### Maximum zone-centre phonon frequency without LO shift and volume per atom for a set of crystals of space group Im-3m

We calculated the maximum zone-centre phonon frequency without LO shift and volume per atom of 11 crystals of space group Im-3m. The method was MACE-MPA-0, and the program was MACE.

```
crystal,"max. phonon at Γ, no LO shift (cm⁻¹)",volume per atom (Å³)
TaAu7,140,18.20
Cs4CaPb3Br12,181,42.44
CoW7,184,15.55
CoRu7,203,14.00
NiRh7,217,14.50
Mn3FeNi12,269,11.37
Ti3AlRh4,278,14.56
V7Pt,291,13.57
Mn3AlIr4,303,14.03
Re3MoO12,849,13.80
MoTe3O12,881,13.95
```

Of all crystals here, MoTe3O12 has the highest maximum zone-centre phonon frequency without LO shift. Its value is 881 cm⁻¹. The lowest maximum zone-centre phonon frequency without LO shift belongs to TaAu7, with 140 cm⁻¹. Crystals with a larger volume per atom mostly have a lower maximum zone-centre phonon frequency without LO shift. There are exceptions. Among the departures from this tendency is Ti3AlRh4. Its volume per atom of 14.56 Å³ exceeds the 14.00 Å³ of CoRu7, whereas its maximum zone-centre phonon frequency without LO shift (278 cm⁻¹) is higher than the 203 cm⁻¹ found for CoRu7.